Crystals that contain tungsten: density and mean nearest-neighbour distance

Below are the calculated density and mean nearest-neighbour distance of 15 crystals that contain tungsten. The calculations used PBE as implemented in SIESTA 5.4.2. The mean atomic mass depends only on the formula of a crystal and is therefore not part of the calculated results.

```
crystal,density (g/cm³),mean atomic mass (u),mean nearest-neighbour distance (Å)
IrW (Pmma),20.61,188.03,2.738
TaW3 (Fm-3m),18.29,183.12,2.785
TiW7 (Im-3m),17.20,166.84,2.755
RuW (P4/mmm),15.74,142.45,2.759
WMo (Cmme),14.47,139.90,2.746
TaWCO (P3m1),12.67,98.20,2.047
WC (zinc blende),12.44,97.93,2.040
TiCuRuW (P4mm),11.23,99.08,2.611
HfAlWC (P-6m2),11.19,100.33,2.358
Ta2NbWO8 (Immm),8.98,63.89,2.018
HfTiW2O8 (Pmmm),8.59,60.17,2.001
Al2W (Cmmm),8.55,79.27,2.703
BaSrMgWO6 (F-43m),6.62,52.91,2.143
W2MoS6O3 (Cmmm),4.20,58.67,2.133
K2AuWF6 (Fm-3m),3.94,57.30,2.354
```

Among these crystals, TaW3 has the largest mean nearest-neighbour distance, 2.785 Å, and HfTiW2O8 has the smallest, 2.001 Å. In most pairs of crystals, the one with the larger mean nearest-neighbour distance also has the higher mean atomic mass.

A departure from this pattern is seen for BaSrMgWO6 and Ta2NbWO8. Their mean nearest-neighbour distances are 2.143 Å and 2.018 Å, so BaSrMgWO6 has the larger mean nearest-neighbour distance, but the mean atomic masses are 52.91 u and 63.89 u, so the mean atomic mass of BaSrMgWO6 is lower. Likewise, K2AuWF6 has the larger mean nearest-neighbour distance when set against WC, at 2.354 Å versus 2.040 Å, while its mean atomic mass, at 57.30 u, is lower than the 97.93 u of WC.